So what's in the table: 9 crystals of four elements, with longitudinal speed of sound, mean nearest-neighbour distance and band gap for each, worked out using PBE in CP2K.

```
crystal            longitudinal speed of sound (km/s)  mean nearest-neighbour distance (Å)  band gap (eV)
CsRbICl (R3m)                                     2.3                                3.556           3.78
Na4NbSbAs4 (I222)                                 3.2                                2.724           1.23
TiAlCoAg (P4mm)                                   5.3                                2.579           0.00
Al2GaSb2As (Imm2)                                 4.7                                2.566           0.42
GaCd2CuS4 (I-42m)                                 4.5                                2.398           0.44
Zn2Ge2AsP3 (C2)                                   5.5                                2.388           0.78
HfTiCN (P4/mmm)                                   7.4                                2.210           0.00
LuGa2InO6 (P-3m1)                                 6.1                                2.022           1.50
LaTaGe2O8 (I-4m2)                                 6.2                                1.865           2.90
```

The highest longitudinal speed of sound in the table belongs to HfTiCN, at 7.4 km/s, and the lowest to CsRbICl, at 2.3 km/s. Crystals with a larger mean nearest-neighbour distance mostly have a lower longitudinal speed of sound. One exception is TiAlCoAg against GaCd2CuS4: TiAlCoAg has the larger mean nearest-neighbour distance (2.579 Å versus 2.398 Å), but its longitudinal speed of sound is higher, 5.3 km/s versus 4.5 km/s.